### Density and volume per atom of crystals of two elements

What follows are calculated density and volume per atom for 10 crystals of two elements. I did the calculations in the unnamed code at the HSE06 level. The column with the mean atomic mass is taken from the formula, not from the calculations.

\begin{tabular}{lrrr}
\hline
crystal & density (g/cm³) & mean atomic mass (u) & volume per atom (Å³) \\
\hline
ZnO (P6\_3mc) & 5.662 & 40.69 & 11.934 \\
SiO2 (P3\_221) & 2.554 & 20.03 & 13.022 \\
PdRu (WC type) & 12.366 & 103.75 & 13.931 \\
Hf2N (Pnnm) & 13.369 & 123.66 & 15.360 \\
WMo (CsCl type) & 14.878 & 139.90 & 15.614 \\
Ag2O (antifluorite) & 8.138 & 77.25 & 15.762 \\
ZnAu (P4/nmm) & 13.352 & 131.18 & 16.314 \\
AlAs (rock salt) & 4.667 & 50.95 & 18.130 \\
HgS (rock salt) & 9.247 & 116.33 & 20.889 \\
InAs (zinc blende) & 5.529 & 94.87 & 28.490 \\
\hline
\end{tabular}

The density ranges from 2.554 g/cm³ for SiO2 up to 14.878 g/cm³ for WMo. Where the mean atomic mass is higher, the density is mostly higher as well. I'd point out ZnAu and Hf2N as a counterexample. ZnAu has a mean atomic mass of 131.18 u and Hf2N one of 123.66 u, while their densities are 13.352 g/cm³ and 13.369 g/cm³, so the density of ZnAu is lower. I averaged the density separately: 5.451 g/cm³ for the 3 crystals that contain oxygen, and 10.487 g/cm³ for the rest.